Crystals of space group Cm: band gap and formation energy

The table lists the band gap and formation energy of 10 crystals of space group Cm, calculated with PBEsol in GPAW.

```
crystal,band gap (eV),formation energy (eV/atom)
ZrHfGe2O8,3.56,-2.534
Zn2Al3InO8,2.15,-2.298
Mg2Zn5O7,1.24,-1.795
Zn3Cd3SeS5,1.23,-0.690
Ag2HgSiTe3O,0.23,-0.300
ZrSi5SnC5,0.00,0.113
Cu2SnS3,0.00,-0.316
MnZnTeSe,0.00,-0.165
SiSn2C,0.00,0.344
Al5In3Bi2Sb4P2,0.00,-0.076
```

The band gap averages 1.79 eV over the 4 entries that contain oxygen and 0.20 eV over all other entries. In most cases the formation energy is lower where the band gap is larger. For Ag2HgSiTe3O and Cu2SnS3 the trend does not hold: Ag2HgSiTe3O has the larger band gap (0.23 eV, 0.00 eV for Cu2SnS3), and its formation energy of -0.300 eV/atom is higher than the -0.316 eV/atom of Cu2SnS3.